### Crystals that contain copper: transverse speed of sound and minimum optical phonon frequency

The table lists the transverse speed of sound and minimum optical phonon frequency of 6 crystals that contain copper, calculated with PET-OMat-S in UPET.

| crystal | structure | transverse speed of sound (km/s) | min. optical phonon at Γ (cm⁻¹) |
|---|---|---|---|
| ScAlCdCu | F-43m | 2.40 | 116.2 |
| NiCuSbAs | P3m1 | 1.93 | 99.2 |
| InCuAuBi | P3m1 | 1.30 | 69.1 |
| La2CdCu | P4/mmm | 1.65 | 64.8 |
| Fe5Cu4Pt | P4/mmm | 2.70 | 52.5 |
| TaCu3Se4 | I-42m | 1.62 | 51.6 |

Fe5Cu4Pt has the highest transverse speed of sound, 2.70 km/s, and InCuAuBi the lowest, 1.30 km/s. No clear link between minimum optical phonon frequency and transverse speed of sound appears in these data. For Fe5Cu4Pt, minimum optical phonon frequency 52.5 cm⁻¹ and transverse speed of sound 2.70 km/s, for TaCu3Se4, 51.6 cm⁻¹ and 1.62 km/s: close in minimum optical phonon frequency, clearly apart in transverse speed of sound.